This table covers 11 crystals of space group P-6 that contain germanium. Their lattice parameter c, mean nearest-neighbour distance and density were obtained from calculations with PBE in CP2K 2026.2.

| crystal | c (Å) | mean nearest-neighbour distance (Å) | density (g/cm³) |
|---|---|---|---|
| Si3Ge3N8 | 3.0216 | 1.778 | 4.2 |
| Ge3Sn3N8 | 3.2968 | 1.925 | 5.5 |
| Pd6Si2Ge | 3.4967 | 2.507 | 9.5 |
| Hf3Fe3GePb2 | 3.6067 | 2.620 | 11.9 |
| Ta3Co3SiGe2 | 3.6869 | 2.446 | 11.8 |
| Ni3Ir3Si2Ge | 3.6926 | 2.352 | 12.7 |
| Ta3Ni3SiGe2 | 3.7465 | 2.458 | 11.6 |
| Ti3Co3SiGe2 | 3.7553 | 2.425 | 6.7 |
| Ta3Ru3SiGe2 | 3.8528 | 2.524 | 12.2 |
| Ta3Ir3SiGe2 | 3.8637 | 2.520 | 15.3 |
| Ta3Pt3SiGe2 | 3.9200 | 2.507 | 15.0 |

A higher density tends to go with a larger lattice parameter c, although not in every case. Hf3Fe3GePb2 has a higher density than Ti3Co3SiGe2 (11.9 g/cm³ against 6.7 g/cm³), yet its lattice parameter c is smaller, at 3.6067 Å against 3.7553 Å.

Of the entries, 5 contain tantalum. Their lattice parameter c averages 3.8140 Å, against 3.4783 Å for the others. Among the crystals listed, Ta3Pt3SiGe2 has the largest lattice parameter c, at 3.9200 Å, and Si3Ge3N8 the smallest lattice parameter c, at 3.0216 Å.